For 7 crystals that contain silicon, the density, formation energy and volume per atom were calculated with MS2 using VASP. The values are given below. The mean atomic mass in the table is not a result of the calculations but follows directly from the formula.

```
crystal	structure	density (g/cm³)	formation energy (eV/atom)	volume per atom (Å³)	mean atomic mass (u)
Si3P4	Fd-3m	2.950	0.004	16.7	30
Si7GeSn2	Imm2	3.675	0.127	22.9	51
Si3Ge5	Pm	4.266	0.026	21.8	56
RuSi	CsCl type	8.679	-0.581	12.4	65
Si3Sb4	Fd-3m	5.333	0.470	25.4	82
Nb2W2Si3Ge	Pmm2	9.594	-0.085	15.4	89
SiSn3	P-4m2	5.186	0.136	30.8	96
```

A higher formation energy mostly goes together with a larger volume per atom in this table. A counterexample is given by Si3Sb4 and SiSn3. Although Si3Sb4 has the higher formation energy (0.470 eV/atom against 0.136 eV/atom), a smaller volume per atom is obtained for it (25.4 Å³ against 30.8 Å³). The smallest volume per atom is obtained for RuSi (12.4 Å³) and the largest volume per atom for SiSn3 (30.8 Å³).